# Densities of states near the Fermi level of crystals of space group P-6m2 that contain sulfur

Listed here are 7 crystals of space group P-6m2 that contain sulfur with their densities of states near the Fermi level, as calculated with PBE in GPAW. Of the quantities listed, only the mean atomic mass is not a calculated value, because it is given by the formula.

```
crystal   DOS within 0.2 eV of the Fermi level (states/eV per atom)  mean atomic mass (u)
Cu2SeS                                                         0.72                 59.53
V3GeS4O                                                        0.59                 41.08
In6SiS                                                         0.42                 93.63
Ta3GeS4O                                                       0.37                 84.41
Na6GeS                                                         0.28                 30.33
Na6CS                                                          0.24                 22.75
Al4P2S3                                                        0.20                 29.56
```

I find the highest density of states near the Fermi level for Cu2SeS and the lowest for Al4P2S3, at 0.72 states/eV per atom and 0.20 states/eV per atom respectively. On the whole, the density of states near the Fermi level is higher where the mean atomic mass is higher. The density of states near the Fermi level of In6SiS is lower than that of Cu2SeS (0.42 states/eV per atom against 0.72 states/eV per atom), even though In6SiS has the higher mean atomic mass (93.63 u against 59.53 u).